**Table of band gaps for crystals of space group I-42m**

Below you'll find 12 crystals of space group I-42m with their band gaps. These are calculated values. The method was MS2, run in GPAW. The crystal structures had been relaxed beforehand with r2SCAN, a different method from the one used here. The mean atomic mass column comes straight from the formula, not from any calculation.

```json
[
  {"crystal": "SrTiAl2O6", "mean atomic mass (u)": 29, "band gap (eV)": 1.73},
  {"crystal": "Si7Ge", "mean atomic mass (u)": 34, "band gap (eV)": 0.97},
  {"crystal": "Na2SrGeS4", "mean atomic mass (u)": 42, "band gap (eV)": 3.05},
  {"crystal": "SrAl2PbO6", "mean atomic mass (u)": 44, "band gap (eV)": 0.23},
  {"crystal": "Na2SrPbS4", "mean atomic mass (u)": 59, "band gap (eV)": 2.13},
  {"crystal": "NaLaHf2O6", "mean atomic mass (u)": 61, "band gap (eV)": 4.30},
  {"crystal": "Cu2AgPSe4", "mean atomic mass (u)": 73, "band gap (eV)": 0.53},
  {"crystal": "ZnAg2PbS4", "mean atomic mass (u)": 77, "band gap (eV)": 0.00},
  {"crystal": "MgCu2GeTe4", "mean atomic mass (u)": 92, "band gap (eV)": 0.33},
  {"crystal": "Cu2HgSnSe4", "mean atomic mass (u)": 95, "band gap (eV)": 0.00},
  {"crystal": "ZnCu2GeTe4", "mean atomic mass (u)": 97, "band gap (eV)": 0.00},
  {"crystal": "Cu2HgGeTe4", "mean atomic mass (u)": 114, "band gap (eV)": 0.00}
]
```

The 3 crystals that contain sodium have a mean band gap of 3.16 eV. The others average 0.42 eV. Mean atomic mass and band gap mostly move in opposite directions. Where the mean atomic mass is higher, the band gap is usually smaller. NaLaHf2O6 is one case that doesn't fit. Its mean atomic mass of 61 u is higher than the 34 u of Si7Ge. Its band gap of 4.30 eV is larger than the 0.97 eV of Si7Ge.